# A look at degree of spin polarisation near the Fermi level and maximum atomic spin moment in crystals of space group P4/mmm

Here are 17 crystals of space group P4/mmm, each with its degree of spin polarisation near the Fermi level and maximum atomic spin moment. The numbers come from calculations with revPBE, run in SIESTA. Before these calculations, the structures had already been relaxed with PBE.

```
crystal    degree of spin polarisation (%)  max. spin moment of an atom (μB)
Ba2MnNiO6                                0                             2.383
Ti2FeSnC                                 4                             2.147
FeCo2SnC                                 4                             1.499
Mn6Ni2CN                                 6                             2.720
Mn2FeSnC                                20                             1.624
FeRe2SnC                                28                             1.620
Mn6Hg2CN                                39                             3.285
MnFeNi6                                 43                             3.287
La2TiFeO6                               45                             3.079
AlFeNi2                                 53                             2.795
Ba2NbFeO6                               56                             3.619
Fe3Co2Pd                                57                             2.921
MnCoNi6                                 67                             3.310
AlCo2Cu                                 72                             0.685
Fe2CoNi                                 74                             2.863
Ni3Pd                                   79                             0.758
Ba2MnCrO6                              100                             2.972
```

- Ba2NbFeO6 has the largest maximum atomic spin moment in the table. The smallest belongs to AlCo2Cu.
- Knowing the maximum atomic spin moment of a crystal here says little about its degree of spin polarisation near the Fermi level.
- Among the crystals, 4 contain tin. Their mean maximum atomic spin moment is 1.723 μB, compared with 2.667 μB for the others.